### Calculated maximum atomic spin moment, formation energy and mean nearest-neighbour distance of crystals that contain bismuth

The table below lists the maximum atomic spin moment, formation energy and mean nearest-neighbour distance of 8 crystals that contain bismuth, calculated with PBEsol in VASP.

| crystal | max. spin moment of an atom (μB) | formation energy (eV/atom) | mean nearest-neighbour distance (Å) |
|---|---|---|---|
| Ce2AlBiO6 (P4/mmm) | 1.1 | -2.2816 | 2.109 |
| Ca2RuBiO6 (Fm-3m) | 2.0 | -1.6845 | 2.155 |
| LaFeBiO (P4/nmm) | 2.5 | -1.5011 | 2.517 |
| GaFe2BiO6 (R3) | 3.6 | -1.3630 | 1.966 |
| CeCu2BiSe2O2 (P4mm) | 0.8 | -1.3102 | 2.400 |
| CaEuBi (I4/mmm) | 6.7 | -0.8014 | 3.244 |
| CaMnBi2 (I4/mmm) | 3.6 | -0.2828 | 3.003 |
| FeBiBr (Pmn2_1) | 2.2 | -0.0004 | 2.540 |

As a rule, the higher the formation energy, the larger the mean nearest-neighbour distance, though not without exceptions. Not every pair follows this. For GaFe2BiO6 and Ca2RuBiO6 the formation energy is -1.3630 eV/atom and -1.6845 eV/atom, and the mean nearest-neighbour distance is 1.966 Å and 2.155 Å, so GaFe2BiO6 has the higher formation energy but the smaller mean nearest-neighbour distance. FeBiBr has the highest formation energy, -0.0004 eV/atom, and Ce2AlBiO6 the lowest, -2.2816 eV/atom. Take the 5 crystals that contain oxygen. Their mean formation energy is -1.6281 eV/atom, against -0.3615 eV/atom for the others.